**Crystals of space group C2: density, Poisson's ratio and Young's modulus**

The table below lists density, Poisson's ratio and Young's modulus for 9 crystals of space group C2, all calculated with PBEsol in the unnamed plane-wave code.

| crystal | density (g/cm³) | Poisson's ratio | Young's modulus (GPa) |
|---|---|---|---|
| Al2Ga4PN5 | 4.8 | 0.268 | 226.6 |
| YTiTa2O8 | 7.7 | 0.337 | 171.2 |
| LaYNb2O8 | 5.8 | 0.314 | 157.3 |
| Si3CO8 | 2.7 | −0.002 | 99.1 |
| Al3Ga2InSb4P2 | 4.6 | 0.272 | 81.5 |
| BeCu2GeTe2Se2 | 5.8 | 0.295 | 80.0 |
| Be2Cd2Te3Se | 5.7 | 0.296 | 64.7 |
| Ga2CuAgTe2Se2 | 5.9 | 0.328 | 59.5 |
| In2Ag2SeS3 | 5.2 | 0.379 | 43.4 |

The density and the Poisson's ratio mostly rise together in this table. LaYNb2O8 runs against this tendency: its density of 5.8 g/cm³ is higher than that of In2Ag2SeS3 (5.2 g/cm³), yet its Poisson's ratio, 0.314, is lower than the 0.379 of In2Ag2SeS3.